Computed band gap, ionisation energy and electron affinity of selected films with (100) faces

For 11 films with (100) faces, the band gap, ionisation energy and electron affinity given here were calculated with LDA, using SIESTA 5.4.2. Structural relaxation had been done earlier, with PBE.

```
crystal         crystal structure    film  band gap (eV)  ionisation energy (eV)  electron affinity (eV)
NaAg4Br5(100)                C2/m  12.0 Å          0.785                    6.22                    5.43
GaAlAs2(100)                P-4m2  14.3 Å          0.830                    5.18                    4.35
In2O3(100)                   C2/m   6.4 Å          0.883                    6.75                    5.87
In5Sb2As3(100)               Imm2   4.5 Å          1.308                    5.15                    3.84
ZnCd4Te5(100)                Imm2   6.9 Å          1.571                    5.41                    3.84
Al2Ga3As5(100)               Imm2   4.1 Å          1.765                    5.50                    3.73
Zn4CdS5(100)                I-4m2   5.9 Å          2.125                    6.07                    3.94
Li3PSe2S2(100)            P-42_1m   6.2 Å          2.475                    5.89                    3.41
AlGaO3(100)                  C2/m  17.7 Å          2.852                    7.21                    4.36
YClO(100)                  P4/nmm   5.9 Å          3.214                    6.58                    3.36
HfO2(100)                  Pca2_1   5.3 Å          3.914                    7.46                    3.55
```

- The electron affinity is largest for In2O3(100) and smallest for YClO(100), with values of 5.87 eV and 3.36 eV.
- Taken as a whole, the table shows a tendency for the band gap to be smaller in crystals whose electron affinity is larger.
- AlGaO3(100) goes against this trend. Its electron affinity is larger than that of In5Sb2As3(100), 4.36 eV against 3.84 eV. Yet its band gap is larger, 2.852 eV against 1.308 eV.